**Crystals of space group I-43m that contain oxygen: volume per atom and density**

This entry collects volume per atom and density of 6 crystals of space group I-43m that contain oxygen. We calculated everything with SevenNet-l3i5, using SevenNet. The mean atomic mass doesn't depend on the calculations at all. It follows from the formula.

| crystal | volume per atom (Å³) | mean atomic mass (u) | density (g/cm³) |
|---|---|---|---|
| Li3SbO3 | 11.809 | 27.2 | 3.8 |
| Na3SbO3 | 15.900 | 34.1 | 3.6 |
| Sr4Al6O13 | 16.675 | 31.3 | 3.1 |
| K3SbO3 | 22.538 | 41.0 | 3.0 |
| Na3CoO3 | 15.711 | 25.1 | 2.7 |
| Ca4Al6O13 | 15.195 | 23.1 | 2.5 |

- The volume per atom of K3SbO3 is largest in the table at 22.538 Å³, while that of Li3SbO3 is smallest at 11.809 Å³.
- On the whole, crystals with a larger volume per atom also have a higher mean atomic mass, though not every pair follows this.
- Compare Sr4Al6O13 with Na3SbO3: volume per atom is 16.675 Å³ and 15.900 Å³, mean atomic mass is 31.3 u and 34.1 u. So Sr4Al6O13 has the larger volume per atom but the lower mean atomic mass.
- Na3SbO3 and Na3CoO3 sit side by side in volume per atom, at 15.900 Å³ and 15.711 Å³, but come apart in mean atomic mass, at 34.1 u and 25.1 u.